**The ionisation energy, electron affinity and minimum direct gap of films with (110) faces from calculation**

The table below collects the ionisation energy, electron affinity and minimum direct gap of 19 films with (110) faces, all of which were calculated at the PBE0@PBE level with GPAW. The structures had been optimised beforehand with PBE, a different method from that of the present calculations.

```
crystal	crystal structure	film	ionisation energy (eV)	electron affinity (eV)	minimum direct gap (eV)
NaCl(110)	rock salt	10.1 Å	7.668	1.37	6.3
Al2O3(110)	C2/m	8.6 Å	8.217	2.53	5.7
SrCO3(110)	Pnma	8.4 Å	7.139	1.56	5.6
KI(110)	CsCl type	12.3 Å	6.120	1.43	4.7
CaO(110)	rock salt	6.8 Å	5.345	0.97	4.4
Na2HgO2(110)	I4/mmm	9.8 Å	6.516	2.33	4.2
Al3PN2(110)	Cmc2_1	10.1 Å	6.582	2.78	4.2
C(110)	diamond	5.1 Å, H-capped	4.457	0.59	3.9
SrS(110)	rock salt	10.7 Å	5.125	1.48	3.6
SiSe2(110)	I-42d	8.0 Å	7.243	3.69	3.6
GaP(110)	zinc blende	3.9 Å	6.419	3.09	3.5
ZnO(110)	zinc blende	9.8 Å	7.887	4.45	3.4
GaN(110)	zinc blende	8.0 Å	6.980	3.72	3.3
CdTe(110)	zinc blende	9.4 Å	6.147	3.43	2.7
InAlN2(110)	I-42d	8.4 Å	6.433	3.85	2.7
AlAs(110)	zinc blende	10.1 Å	6.099	4.05	2.6
BP(110)	–	11 Å, P at the surface	6.325	4.64	2.6
InP(110)	zinc blende	10.5 Å	5.917	3.64	2.3
GaAs(110)	zinc blende	16.3 Å	5.607	3.67	1.9
```

In most of these crystals a larger electron affinity is matched by a smaller minimum direct gap, although this holds as a tendency rather than a rule. One pair that goes against it is Al2O3(110) and C(110). Although Al2O3(110) has the larger electron affinity, 2.53 eV compared with 0.59 eV, its minimum direct gap of 5.7 eV is larger than the 3.9 eV of C(110). For the 5 crystals that contain oxygen, the mean minimum direct gap comes to 4.7 eV, and for the remaining crystals to 3.4 eV. The largest minimum direct gap in the set belongs to NaCl(110) (6.3 eV), and the smallest to GaAs(110) (1.9 eV).